Films that contain niobium: work function and density of states near the Fermi level

PBE calculations in CP2K gave the work function and density of states near the Fermi level listed here for 14 films that contain niobium. Before these calculations, the structures were relaxed using PBEsol.

```
crystal           crystal structure                    film  work function (eV)  DOS within 0.2 eV of the Fermi level (states/eV per atom)
ZrNb3C4(11-20)                 R-3m                   6.4 Å                3.85                                                       0.41
NbWSi4(100)                    C2/m                   8.0 Å                4.37                                                       0.60
TiTa2Nb2N5(100)                C2/m                  10.4 Å                3.38                                                       0.43
TiNbC2(10-10)                  R-3m                   5.4 Å                4.05                                                       0.60
TaNbC2(010)                    R-3m                   4.7 Å                4.15                                                       0.57
NbSiC2(11-20)                   R3m                   9.6 Å                3.92                                                       0.31
Ta2NbN3(10-10)                P-62m                  13.5 Å                4.71                                                       0.39
TaNbAsP(100)                   Imm2                  10.1 Å                4.79                                                       0.48
TiNb2CN2(010)                  Imm2                   8.7 Å                3.12                                                       0.45
NbSi2(0001)                  P6_422                   6.6 Å                4.24                                                       0.88
NbSiAs(100)                  P4/nmm                   8.7 Å                4.65                                                       0.48
Ta2Nb2CN3(10-10)                  –  10 Å, C at the surface                4.51                                                       0.38
Nb6C5(110)                     C2/m                  13.5 Å                3.20                                                       0.42
TiNbSi4(010)                 P2_1/m                   7.1 Å                4.50                                                       0.41
```

TaNbAsP(100) has the largest work function in the table, 4.79 eV, and TiNb2CN2(010) the smallest, 3.12 eV. No clear link between density of states near the Fermi level and work function appears in these values. The 7 crystals that contain carbon have a mean work function of 3.83 eV, the others one of 4.38 eV.